Computed values of formation energy, minimum direct gap and effective hole mass for crystals that contain scandium

The table below lists the formation energy, minimum direct gap and effective hole mass of 13 crystals that contain scandium. All values were calculated with HSE06 using the unnamed plane-wave code.

\begin{tabular}{lrrrr}
\hline
crystal & structure & formation energy (eV/atom) & minimum direct gap (eV) & hole mass (mₑ) \\
\hline
ScGaB2O6 & R-3 & -2.709 & 6.673 & 2.020 \\
LuScB2O6 & R-3 & -3.202 & 6.589 & 1.502 \\
ScInB2O6 & R-3 & -2.666 & 6.301 & 1.495 \\
ScAlIn2O6 & C2/m & -2.413 & 3.244 & 1.481 \\
La2ScAlO6 & C2/m & -3.546 & 5.570 & 1.399 \\
La2ScGaO6 & C2/m & -3.234 & 5.759 & 1.202 \\
ScAlGa2O6 & C2/m & -2.522 & 3.610 & 1.200 \\
Lu2ScAlO6 & C2/m & -3.481 & 5.556 & 1.174 \\
Y2ScAlO6 & C2/m & -3.539 & 5.891 & 1.040 \\
ScGa3C3 & P6\_3/mmc & -0.004 & 2.473 & 0.365 \\
ScAl3C3 & P6\_3/mmc & -0.487 & 2.323 & 0.328 \\
LiScRhSb & F-43m & -1.070 & 1.521 & 0.293 \\
ScIn3C3 & P6\_3/mmc & 0.495 & 1.113 & 0.234 \\
\hline
\end{tabular}

The values of the formation energy extend from -3.546 eV/atom, obtained for La2ScAlO6, up to 0.495 eV/atom, obtained for ScIn3C3. A tendency is seen for the minimum direct gap to decrease as the formation energy increases: crystals with a higher formation energy mostly show a smaller minimum direct gap. An exception is provided by ScGaB2O6 and La2ScAlO6. The formation energy is higher for ScGaB2O6, at -2.709 eV/atom compared with -3.546 eV/atom, yet the minimum direct gap of ScGaB2O6 is larger, at 6.673 eV compared with 5.570 eV. A mean formation energy of 0.001 eV/atom is obtained for the 3 crystals that contain carbon, as compared with -2.838 eV/atom for the others. In the series ScAl3C3 -0.487 eV/atom, ScGa3C3 -0.004 eV/atom, ScIn3C3 0.495 eV/atom, in which a single element is replaced by the next one down its group, the formation energy rises at each step.